## Values of gap between filled and empty levels and maximum atomic spin moment across point defects in crystals that contain boron

Below are calculated gap between filled and empty levels and maximum atomic spin moment for 12 point defects in crystals that contain boron. The method throughout is r2SCAN, and the code is GPAW.

| crystal | crystal structure | defect | gap between filled and empty levels (eV) | max. spin moment of an atom (μB) |
|---|---|---|---|---|
| Al2GaBAs4 | Pm | As vacancy (site 2 of 4), cell of 31 atoms | 0.04 | 0.11 |
| Al5BN6 | R3 | Ge-doped, cell of 48 atoms | 0.81 | 0.19 |
| Mg3BN3 | P6_3/mmc | Ge-doped, cell of 42 atoms | 0.00 | 0.17 |
| BN | – | Si-doped, sheet, cell of 32 atoms | 2.35 | 0.26 |
| RbMgBO3 | P6_3/mmc | Si-doped, cell of 36 atoms | 2.14 | 0.26 |
| BAs | zinc blende | As vacancy, cell of 31 atoms | 0.00 | 0.05 |
| LaB3O6 | C2/c | Hf-doped, cell of 40 atoms | 0.70 | 0.66 |
| BP | zinc blende | O-doped, cell of 54 atoms | 0.12 | 0.12 |
| B6P | R-3m | P vacancy, cell of 27 atoms | 0.43 | 0.28 |
| Al4BAs5 | R3m | As vacancy (site 3 of 5), cell of 29 atoms | 0.00 | 0.05 |
| B2O3 | P3_121 | F interstitial, cell of 46 atoms | 1.41 | 0.38 |
| KNa2BN2 | I4/mmm | Pb-doped, cell of 30 atoms | 0.57 | 0.16 |

For the 3 entries that contain oxygen, the mean maximum atomic spin moment comes to 0.43 μB. For all other entries it is 0.15 μB. Where the gap between filled and empty levels is larger, the maximum atomic spin moment is usually larger too. An exception to watch for is Si-doped BN. Its gap between filled and empty levels of 2.35 eV is above the 0.70 eV of Hf-doped LaB3O6, and still its maximum atomic spin moment (0.26 μB) is smaller than that of Hf-doped LaB3O6 (0.66 μB).